# Calculated volume per atom and density of elemental crystals

Listed below are the volume per atom and density of 18 elemental crystals, each computed at the r2SCAN+D4 level with the unnamed code.

| crystal | structure | volume per atom (Å³) | density (g/cm³) |
|---|---|---|---|
| Ti | P6/mmm | 16.93 | 4.7 |
| Sn | bcc | 26.42 | 7.5 |
| C | R-3m | 8.98 | 2.2 |
| Hf | fcc | 22.24 | 13.3 |
| Ti | fcc | 17.26 | 4.6 |
| Cd | R-3m | 21.44 | 8.7 |
| Si | hcp | 13.44 | 3.5 |
| Lu | bcc | 29.30 | 9.9 |
| Cu | fcc | 11.29 | 9.3 |
| Tc | fcc | 14.25 | 11.3 |
| Re | hcp | 14.62 | 21.1 |
| K | fcc | 75.48 | 0.9 |
| Cd | fcc | 21.35 | 8.7 |
| Rh | P6_3/mmc | 13.60 | 12.6 |
| Ni | hcp | 10.43 | 9.3 |
| I | Fmmm | 38.94 | 5.4 |
| Ni | bcc | 10.50 | 9.3 |
| Ge | diamond | 22.59 | 5.3 |

The density and the volume per atom did not show any consistent trend with respect to each other in this set. The relation used was density = 1.6605 × (mean atomic mass in u) / (volume per atom in Å³), with the density in g/cm³. The largest volume per atom in the set belonged to K, at 75.48 Å³, while C had the smallest volume per atom, at 8.98 Å³.